For 10 point defects in crystals that contain copper, we calculated distance to the site's neighbours and change in volume per atom with CHGNet 0.3.0 in the chgnet package. The results are in the table.

```
crystal	crystal structure	defect	mean distance to neighbours (Å)	change in volume (%)
AlGaCu2S4	I-42m	Br-doped, cell of 32 atoms	2.840	2.5
SrCu2O3	Cmmm	5.56% F	2.133	0.9
MgCuSb	half-Heusler	Zn-doped, cell of 24 atoms	2.820	2.1
Li2CuO2	Immm	25% F	2.073	3.7
Cu4O3	I4_1/amd	8.33% N	1.888	-0.3
Al2CuSiN4	P-6m2	Ni-doped, cell of 32 atoms	1.795	-0.6
NiCu	CsCl type	6.25% Ge	2.409	0.7
SrCu2O2	I4_1/amd	25% N	1.805	-0.2
Cu3Ag	P4/mmm	8.33% Au, −2% biaxial strain in the (001) plane	2.725	3.2
GaCuSe2	I-42d	10% Cd	2.655	1.9
```

A larger change in volume per atom tends to go with a larger distance to the site's neighbours. The trend fails for Li2CuO2 with 25% F and Zn-doped MgCuSb. Li2CuO2 with 25% F has the larger change in volume per atom of the two, 3.7 % against 2.1 %. Still, its distance to the site's neighbours is smaller, at 2.073 Å against 2.820 Å. Crystals that contain oxygen (4 of them) average 1.975 Å in distance to the site's neighbours, the rest 2.541 Å.